## Computed longitudinal speed of sound, elastic constant C11 and Young's modulus, crystals of three elements

For 12 crystals of three elements, longitudinal speed of sound, elastic constant C11 and Young's modulus were calculated with PBE, using VASP. The results are collected below.

<table>
<tr><th>crystal</th><th>longitudinal speed of sound (km/s)</th><th>C11 (GPa)</th><th>Young's modulus (GPa)</th></tr>
<tr><td>CsCaH3 (cubic perovskite)</td><td>4.08</td><td>48</td><td>45.41</td></tr>
<tr><td>Si5SnC6 (P3m1)</td><td>9.96</td><td>417</td><td>366.71</td></tr>
<tr><td>SrInN (P4_2/mmc)</td><td>4.16</td><td>112</td><td>76.48</td></tr>
<tr><td>MgHg2N2 (P-3m1)</td><td>3.61</td><td>134</td><td>86.23</td></tr>
<tr><td>NiPdBi2 (P-3m1)</td><td>3.41</td><td>123</td><td>79.17</td></tr>
<tr><td>ScAl5N6 (R3)</td><td>9.72</td><td>328</td><td>245.89</td></tr>
<tr><td>AlB3P4 (P-43m)</td><td>9.88</td><td>240</td><td>243.02</td></tr>
<tr><td>Mg3Se2S (P3m1)</td><td>5.01</td><td>77</td><td>46.48</td></tr>
<tr><td>NaInO (P4/mmm)</td><td>4.28</td><td>67</td><td>80.43</td></tr>
<tr><td>Al4As3P (P3m1)</td><td>6.14</td><td>130</td><td>101.42</td></tr>
<tr><td>Li3NbS4 (P-43m)</td><td>3.38</td><td>31</td><td>16.84</td></tr>
<tr><td>ZnCd2Se3 (P3m1)</td><td>3.67</td><td>73</td><td>46.28</td></tr>
</table>

Si5SnC6 and Li3NbS4 mark the two ends of the range in Young's modulus, with 366.71 GPa and 16.84 GPa. Crystals with higher elastic constants C11 mostly have higher Young's moduli as well. SrInN and NaInO go against this. SrInN has the higher elastic constant C11 (112 GPa against 67 GPa), yet its Young's modulus, 76.48 GPa, is lower than that of NaInO, 80.43 GPa.